For 11 crystals of space group P6_3mc I ran r2SCAN calculations in the unnamed code. The table shows the resulting band gaps. The mean atomic mass isn't a calculated result. It follows directly from the formula.

```
crystal  mean atomic mass (u)  band gap (eV)
NaFeN                      31            0.6
LaN                        76            1.4
ScAlCO                     25            1.5
SnS2                       61            1.8
GaN                        42            2.3
MgSe                       52            3.4
AlN                        20            4.7
BN                         12            6.1
H4NF                        6            6.6
LiBH4                       4            7.3
LiF                        13            8.6
```

The mean atomic mass and the band gap run against each other fairly well: a higher mean atomic mass mostly means a smaller band gap, with some exceptions. It doesn't hold for every pair. For SnS2 I get a mean atomic mass of 61 u and a band gap of 1.8 eV, for NaFeN a mean atomic mass of 31 u and a band gap of 0.6 eV, so SnS2 has the higher mean atomic mass but its band gap is larger. Of all the entries, LiF comes out with the largest band gap (8.6 eV), while the smallest band gap belongs to NaFeN (0.6 eV).